Calculations with the unnamed plane-wave code at the r2SCAN level supply the minimum direct gap, maximum zone-centre phonon frequency without LO shift and isotopically pure lattice thermal conductivity at 300 K of the 7 crystals of space group I-4m2 assembled in the table.

| crystal | minimum direct gap (eV) | max. phonon at Γ, no LO shift (cm⁻¹) | lattice thermal conductivity at 300 K, single isotopes (W/(m K)) |
|---|---|---|---|
| Mg2Zn2CdTe5 | 1.89 | 295.95 | 6.61 |
| MgZn4Te5 | 1.92 | 297.13 | 13.10 |
| AlGa2In2As5 | 0.75 | 366.47 | 19.59 |
| Mg2Zn2CdS5 | 2.64 | 396.04 | 10.67 |
| Mg2Zn3SeS4 | 2.96 | 401.38 | 14.59 |
| MgZn4S5 | 2.89 | 411.15 | 18.28 |
| Zn3Be2SeS4 | 3.35 | 593.44 | 24.52 |

On the whole, the maximum zone-centre phonon frequency without LO shift and the isotopically pure lattice thermal conductivity at 300 K rise together: where the maximum zone-centre phonon frequency without LO shift is higher, the isotopically pure lattice thermal conductivity at 300 K is usually higher too. A counterexample is provided by Mg2Zn3SeS4, whose maximum zone-centre phonon frequency without LO shift is higher than that of AlGa2In2As5 (401.38 cm⁻¹ against 366.47 cm⁻¹) while its isotopically pure lattice thermal conductivity at 300 K is lower (14.59 W/(m K) against 19.59 W/(m K)). Mg2Zn2CdTe5 has the lowest isotopically pure lattice thermal conductivity at 300 K in the table, 6.61 W/(m K), whereas that of Zn3Be2SeS4, 24.52 W/(m K), is the highest.